# Computed band gap, density and volume per atom of crystals that contain silicon

For 10 crystals that contain silicon, the table reports the band gap, density and volume per atom. These are calculated values: the unnamed code was used with PBE+SOC throughout.

```
crystal	structure	band gap (eV)	density (g/cm³)	volume per atom (Å³)
Si2GeO6	C2	4.6	3.044	13.6
TiSiC2	P6_3mc	1.0	3.511	11.8
HfSi2O6	C2	5.0	3.765	16.2
Si3GeC2	P3m1	0.0	3.816	13.1
ZrSiC2	P6_3mc	0.7	4.410	13.5
ZrSi2	I4/mmm	0.0	4.942	16.5
TiNiSi	half-Heusler	0.8	5.154	14.5
TiPdSi	half-Heusler	0.7	5.975	16.9
TaSiC2	P6_3mc	0.0	7.782	12.4
TaSi2	I4/mmm	0.0	8.902	14.7
```

As a general tendency, the band gap is smaller where the density is higher. Not every pair follows the trend. TiNiSi, whose density is higher than that of Si3GeC2 (5.154 g/cm³ versus 3.816 g/cm³), has a band gap of 0.8 eV, which is larger than the 0.0 eV found for Si3GeC2. Another case is TiPdSi, whose density of 5.975 g/cm³ is higher than the 4.942 g/cm³ of ZrSi2, while its band gap, 0.7 eV, is larger than the 0.0 eV of ZrSi2. Although HfSi2O6 and Si3GeC2 are almost equal in density (3.765 g/cm³ against 3.816 g/cm³), the band gap of HfSi2O6 is 5.0 eV and that of Si3GeC2 is 0.0 eV.